For 7 crystals of space group Pm I computed maximum zone-centre phonon frequency without LO shift, volume per atom and lattice parameter c at the LDA level in SIESTA. The table gives the values.

```
crystal    max. phonon at Γ, no LO shift (cm⁻¹)  volume per atom (Å³)  c (Å)
ZnCd3Se4                                  226.5                 26.07   7.27
HfSnSe2S2                                 314.0                 23.06   6.52
Bi3Sb                                     120.6                 33.21   6.43
Pb3Sb                                      90.3                 29.50   6.35
ZrHfSe2S2                                 313.2                 21.88   6.28
HfPtSe3S                                  388.2                 20.84   5.98
MgBe3O4                                   933.9                  7.87   4.97
```

Of all the crystals, MgBe3O4 has the highest maximum zone-centre phonon frequency without LO shift, at 933.9 cm⁻¹, and Pb3Sb has the lowest, at 90.3 cm⁻¹. Sorting by maximum zone-centre phonon frequency without LO shift shows a tendency: the crystals with a higher maximum zone-centre phonon frequency without LO shift mostly have a smaller volume per atom. This does not hold for HfSnSe2S2 and ZrHfSe2S2. Although HfSnSe2S2 has the higher maximum zone-centre phonon frequency without LO shift (314.0 cm⁻¹ against 313.2 cm⁻¹), its volume per atom of 23.06 Å³ is larger than that of ZrHfSe2S2, 21.88 Å³.

Volumes from LDA usually come out slightly smaller than measured, which makes the densities slightly too high.